The table below contains 7 point defects in crystals that contain iridium, together with their density of states near the Fermi level and maximum atomic spin moment as calculated in SIESTA with LDA. The structures entering these calculations were taken from an earlier relaxation with PBEsol.

| crystal | crystal structure | defect | DOS within 0.4 eV of the Fermi level (states/eV per atom) | max. spin moment of an atom (μB) |
|---|---|---|---|---|
| CaIrO3 | Cmcm | B interstitial, cell of 31 atoms | 0.409 | 0.0 |
| Al4Co2NiIr | Pmmm | 25% Cu | 0.454 | 0.0 |
| NbVIr2O8 | Pmmm | N-doped, cell of 24 atoms | 0.457 | 0.8 |
| IrO2 | P4_2/mnm | Fe-doped, cell of 24 atoms | 0.505 | 0.9 |
| Co2Ir | P-3m1 | 12.5% Ni, −0.8% biaxial strain in the (0001) plane | 1.163 | 1.6 |
| Co5Ir5Ru2 | P3m1 | 20% Pt | 1.218 | 1.7 |
| Co3Ir2 | P-6m2 | 25% Ni | 1.322 | 1.6 |

On the whole, a higher density of states near the Fermi level goes together with a larger maximum atomic spin moment in this table. An exception is found in Co3Ir2 with 25% Ni and Co5Ir5Ru2 with 20% Pt: although the density of states near the Fermi level of Co3Ir2 with 25% Ni is higher (1.322 states/eV per atom against 1.218 states/eV per atom), its maximum atomic spin moment is smaller than that of Co5Ir5Ru2 with 20% Pt (1.6 μB against 1.7 μB). Among these crystals, the density of states near the Fermi level of Co3Ir2 with 25% Ni is the highest, at 1.322 states/eV per atom. That of the B interstitial in CaIrO3 is the lowest, at 0.409 states/eV per atom.